Data on crystals of three elements: minimum direct gaps

The minimum direct gaps of the 9 crystals of three elements in the following table are calculated values, obtained with optB86b-vdW+U as implemented in VASP. The geometries were taken from an earlier relaxation with PBEsol. The mean atomic mass listed in the table is not a result of the calculations but follows directly from the chemical formula.

\begin{tabular}{lrr}
\hline
crystal & mean atomic mass (u) & minimum direct gap (eV) \\
\hline
TiSe2O6 (P2\_1/c) & 33.53 & 2.9 \\
BaTiO3 (Amm2) & 46.64 & 3.0 \\
Cd5SeS4 (I-4m2) & 76.93 & 0.9 \\
BaZrO3 (cubic perovskite) & 55.31 & 3.4 \\
TaSbO5 (Cmcm) & 54.67 & 2.5 \\
HfSn2O6 (P-3m1) & 56.88 & 2.3 \\
BaSnO3 (cubic perovskite) & 60.81 & 1.4 \\
MnAl2O4 (spinel) & 24.70 & 3.5 \\
HfTi2O6 (P-3m1) & 41.14 & 2.2 \\
\hline
\end{tabular}

- The minimum direct gap is largest for MnAl2O4, at 3.5 eV, and smallest for Cd5SeS4, at 0.9 eV.
- In general, a higher mean atomic mass goes along with a smaller minimum direct gap in this set.
- The tendency does not hold for every pair. BaZrO3 has the higher mean atomic mass (55.31 u against 41.14 u for HfTi2O6), yet its minimum direct gap of 3.4 eV is larger than that of HfTi2O6, at 2.2 eV.